For 12 crystals that contain carbon, the elastic constant C12 and Debye temperature were calculated with MACE-MPA-0, using MACE, and are given in the following table.

```
crystal,C12 (GPa),elastic Debye temperature (K)
ZnHgC2O6 (R-3),104,307
GeSn6C5 (P31m),90,328
TaSiC2 (P-4m2),77,328
Zr2NbSiC4 (P3m1),131,356
Li4CS6O (P31m),43,416
Hf3AlC2 (P6_3/mmc),96,442
AlNi3C (Pm-3m),111,481
ZnCo3C (Pm-3m),118,512
Ta3WC4 (Pm-3m),227,542
Nb2VCN2 (I4mm),258,590
HfTi2C3 (I4/mmm),140,734
V3AlC2 (P6_3/mmc),140,753
```

A higher elastic constant C12 goes, as a rule, with a higher Debye temperature. Of ZnHgC2O6 and Li4CS6O, it is ZnHgC2O6 that has the higher elastic constant C12 (104 GPa, against 43 GPa for Li4CS6O). Its Debye temperature, however, is lower: 307 K against 416 K. Likewise, Zr2NbSiC4 has a higher elastic constant C12 than Hf3AlC2, at 131 GPa compared with 96 GPa, but the Debye temperature of Zr2NbSiC4 (356 K) is lower than that of Hf3AlC2 (442 K). The elastic constant C12 ranges from 43 GPa for Li4CS6O to 258 GPa for Nb2VCN2. It should be kept in mind that these calculations say nothing about whether all of the crystals can be made. Several of them exist only on paper.